So what we're looking at is mean nearest-neighbour distance, density of states near the Fermi level and transverse speed of sound for 9 crystals that contain palladium, all calculated with r2SCAN in the unnamed plane-wave code.

| crystal | structure | mean nearest-neighbour distance (Å) | DOS within 0.2 eV of the Fermi level (states/eV per atom) | transverse speed of sound (km/s) |
|---|---|---|---|---|
| Cd3Pd | Cu3Au type | 2.971 | 0.294 | 1.64 |
| TaPd | R-3m | 2.846 | 0.846 | 2.10 |
| InPd | CsCl type | 2.829 | 0.310 | 1.80 |
| InPd3 | Cu3Au type | 2.828 | 0.701 | 1.93 |
| PdSb | NiAs type | 2.760 | 0.418 | 1.95 |
| In4CoPd | P4/mmm | 2.687 | 0.576 | 2.01 |
| NiPdSn2 | P-3m1 | 2.625 | 0.472 | 2.19 |
| Ni7Pd | Fm-3m | 2.510 | 1.191 | 3.18 |
| PdGe | Pnma | 2.495 | 0.230 | 2.38 |

Among these crystals, Ni7Pd has the highest transverse speed of sound, 3.18 km/s, while Cd3Pd has the lowest, 1.64 km/s. If you sort by transverse speed of sound, the mean nearest-neighbour distance mostly goes down, so a higher transverse speed of sound tends to come with a smaller mean nearest-neighbour distance. If you compare TaPd with InPd3, it goes against the trend. TaPd has the higher transverse speed of sound (2.10 km/s against 1.93 km/s), and still its mean nearest-neighbour distance (2.846 Å) is larger than that of InPd3 (2.828 Å).